## Calculated minimum direct gaps: crystals with the zinc-blende structure

For 15 crystals with the zinc-blende structure, we calculated the minimum direct gaps with HSE06@PBE, using GPAW. The results are collected in the table. The structures used here come from an earlier relaxation with PBE, not with the method of the present calculations. The mean atomic mass in the table is not a result of the calculations. It follows directly from the chemical formula.

```
crystal  mean atomic mass (u)  minimum direct gap (eV)
RbF                     52.23                    7.002
CdSe                    95.69                    1.252
MgSe                    51.64                    3.437
AgI                    117.39                    2.427
AlP                     28.98                    3.972
TlBr                   142.14                    3.840
MgO                     20.15                    5.073
HfC                     95.25                    1.009
ZnSe                    72.18                    2.113
KCl                     37.27                    6.032
BeSe                    43.99                    5.250
MgS                     28.18                    4.363
SiSn                    73.40                    1.007
BAs                     42.87                    4.062
CdS                     72.23                    1.897
```

Crystals with a larger minimum direct gap tend to have a lower mean atomic mass. RbF and AlP go against this tendency. The minimum direct gap is 7.002 eV for RbF and 3.972 eV for AlP, so it is larger for RbF, but the mean atomic mass of RbF is higher: 52.23 u compared with 28.98 u. The series MgO 5.073 eV, MgS 4.363 eV, MgSe 3.437 eV replaces one element by the next one down its group, and each replacement lowers the minimum direct gap. With 7.002 eV, the minimum direct gap of RbF is the largest in this table. The minimum direct gap of SiSn, 1.007 eV, is the smallest.